Calculated with PBE in VASP: density of states near the Fermi level and net spin moment per atom of 10 films with (111) faces.

| crystal | crystal structure | film | DOS within 0.2 eV of the Fermi level (states/eV per atom) | net moment per atom (μB) |
|---|---|---|---|---|
| Ni(111) | – | 12 Å, Ni at the surface | 1.788 | 0.66 |
| TiTa4(111) | – | 10 Å, Ti at the surface | 1.410 | 0.22 |
| Co5Rh2(111) | – | 14 Å, Rh at the surface | 1.268 | 1.32 |
| GaNi3(111) | Cu3Au type | 4.1 Å | 1.280 | 0.28 |
| Co(111) | – | 8 Å, Co at the surface | 0.818 | 1.69 |
| Co2Ru3(111) | – | 11 Å, Co at the surface | 1.205 | 0.71 |
| Fe(111) | bcc | 9.0 Å | 1.126 | 2.49 |
| Co3Cu(111) | Cu3Au type | 6.1 Å | 0.944 | 1.31 |
| Fe4Ni(111) | – | 8 Å, Ni at the surface | 0.955 | 2.24 |
| Co3Ru2(111) | – | 10 Å, Ru at the surface | 1.411 | 0.79 |

The density of states near the Fermi level ranges from 0.818 states/eV per atom for Co(111) to 1.788 states/eV per atom for Ni(111). Sorting by density of states near the Fermi level brings out an inverse trend. A higher density of states near the Fermi level generally means a smaller net spin moment per atom.

Against the trend, Ni(111) has a higher density of states near the Fermi level than TiTa4(111), 1.788 states/eV per atom against 1.410 states/eV per atom, and a net spin moment per atom that is larger, 0.66 μB against 0.22 μB. Compare Co5Rh2(111) (density of states near the Fermi level 1.268 states/eV per atom, net spin moment per atom 1.32 μB) with GaNi3(111) (density of states near the Fermi level 1.280 states/eV per atom, net spin moment per atom 0.28 μB). Close in the first, clearly apart in the second.